This entry collects 10 films that contain oxygen. For each one I list the surface energy and work function, calculated in GPAW 26.7.0 at the PBE level.

| crystal | crystal structure | film | surface energy (J/m²) | work function (eV) |
|---|---|---|---|---|
| Sr2FeO4(001) | I4/mmm | 6.2 Å | 0.520 | 2.4 |
| Sr4Bi2O(100) | I4/mmm | 12.6 Å | 0.699 | 2.9 |
| CsO2(100) | I4/mmm | 6.7 Å | 0.198 | 3.7 |
| NbWO4(100) | I-4m2 | 6.0 Å | 1.294 | 4.2 |
| W4BO(100) | I-4m2 | 6.5 Å | 1.865 | 4.5 |
| RhAgO2(11-20) | R-3m | 4.7 Å | 1.260 | 4.5 |
| Co3NiPd2O6(100) | C2/m | 21.4 Å | 0.966 | 5.0 |
| MoGeO4(010) | Cmmm | 10.1 Å | 0.799 | 5.1 |
| ZrHfO4(010) | Cmmm | 3.5 Å | 1.856 | 5.7 |
| HfSnO4(010) | Cmmm | 3.4 Å | 1.917 | 5.9 |

I see a tendency for the work function to be larger where the surface energy is higher. I note NbWO4(100) as an exception. Against MoGeO4(010), it has the higher surface energy (1.294 J/m² against 0.799 J/m²), while its work function is smaller (4.2 eV against 5.1 eV).